## Table of volume per atom and density for crystals that contain niobium

The values in this table are volume per atom and density for 20 crystals that contain niobium, calculated in Quantum ESPRESSO at the PBEsol level. Unlike the other columns, the mean atomic mass does not depend on the calculations. It is given by the formula.

```
crystal	volume per atom (Å³)	density (g/cm³)	mean atomic mass (u)
TaNbIr2 (P4/mmm)	15.6	17.56	164.6
Ta3NbC4 (Pmmm)	11.0	12.95	85.5
ZrHf2Nb2N5 (R3m)	11.1	10.54	70.4
HfNbCr2Mo4 (P4/mmm)	15.0	10.51	94.9
Ta2Nb2WGe5 (R-3m)	17.3	10.50	109.5
NbCo2Mo (P4mm)	13.3	9.61	76.7
TaNbP2 (Cc)	15.5	8.99	84.0
Nb3Ga (Pm-3n)	16.8	8.63	87.1
Nb5MoN6 (P-6m2)	10.5	8.48	53.7
TiNbCu2 (P2/m)	14.0	7.93	67.0
Nb2Pb2O7 (Fd-3m)	13.9	7.75	64.7
NbInO4 (P-4m2)	11.1	6.77	45.3
HfTi2NbSi4 (Pmmm)	15.2	6.54	59.9
Ba2YNbO6 (P4/mmm)	15.0	6.13	55.2
NbVSe4 (Cmmm)	21.1	6.02	76.6
NbGe (zinc blende)	24.1	5.70	82.8
NbCoO4 (C2/m)	11.6	5.14	36.0
TiNbO4 (P2_1/c)	11.1	5.12	34.1
TiNbV2O8 (Immm)	10.4	4.93	30.9
Nb2S5 (P2/m)	23.8	3.45	49.4
```

The density is highest for TaNbIr2, with 17.56 g/cm³, and lowest for Nb2S5, with 3.45 g/cm³. If you compare mean atomic masses and densities, the crystals with the higher mean atomic masses mostly also have the higher densities.

An example that does not fit is NbGe against Nb5MoN6: 82.8 u against 53.7 u in mean atomic mass, but 5.70 g/cm³ against 8.48 g/cm³ in density, so the density of NbGe is lower. The volume per atom explains why NbGe is less dense than Nb5MoN6 despite its heavier atoms. In NbGe it is 24.1 Å³, in Nb5MoN6 it is 10.5 Å³, and density is mean atomic mass divided by that volume. The 4 crystals that contain tantalum have a mean density of 12.50 g/cm³, while the rest average 7.08 g/cm³.